Density of states near the Fermi level and defect formation energy of point defects in crystals that contain germanium

The table lists 14 point defects in crystals that contain germanium with their density of states near the Fermi level and defect formation energy. All values were calculated with PBE in the unnamed code.

| crystal | crystal structure | defect | DOS within 0.4 eV of the Fermi level (states/eV per atom) | defect formation energy (eV) |
|---|---|---|---|---|
| Si5GeC4 | Imm2 | C vacancy (site 2 of 2), cell of 29 atoms | 0.105 | 3.1 |
| Pd2Pt2Si3Ge | Pm | Pd vacancy (next to 2 Ge, 4 Pt and 4 Si), cell of 31 atoms | 0.283 | 1.4 |
| TiNbGe4 | Amm2 | C interstitial, cell of 31 atoms | 0.506 | 2.6 |
| PdPtSiGe | Pmc2_1 | Pt-on-Pd antisite, cell of 32 atoms | 0.279 | -0.2 |
| GeC | Imm2 | C vacancy (site 1 of 3), cell of 29 atoms | 0.256 | 1.0 |
| Ni4Si3Ge | Pm | Si-on-Ge antisite, cell of 32 atoms | 0.305 | -0.4 |
| SnGeSiC | R3m | Si vacancy, cell of 27 atoms | 0.192 | 2.4 |
| Co3PtSi3Ge | R3 | Co-on-Pt antisite, cell of 32 atoms | 0.394 | -0.7 |
| Si2GeSnC2 | P3m1 | Ge vacancy (site 2 of 2), cell of 47 atoms | 0.092 | -1.1 |
| Si4GeSn3 | Cm | Si vacancy (site 2 of 3), cell of 31 atoms | 0.203 | 1.4 |
| FeGe | P6/mmm | Ge interstitial, cell of 37 atoms | 0.793 | 1.1 |
| Co2Ni2Si7Ge | Fmm2 | B interstitial, cell of 25 atoms | 0.244 | 3.2 |
| Ni3IrSi2Ge2 | I4mm | Ir-on-Ni antisite (next to 4 Ge and 2 Si), cell of 32 atoms | 0.256 | 0.1 |
| Ga3Ge2 | R-3m | Ge-on-Ga antisite (next to 9 Ga and 3 Ge), cell of 35 atoms | 0.441 | -0.1 |

The B interstitial in Co2Ni2Si7Ge has the highest defect formation energy in the table, at 3.2 eV. The Ge vacancy in Si2GeSnC2 has the lowest defect formation energy, at -1.1 eV. Sorting by defect formation energy does not sort by density of states near the Fermi level. In this set they seem unrelated. These are neutral defects. The pure elements serve as the source and sink of atoms for their energies.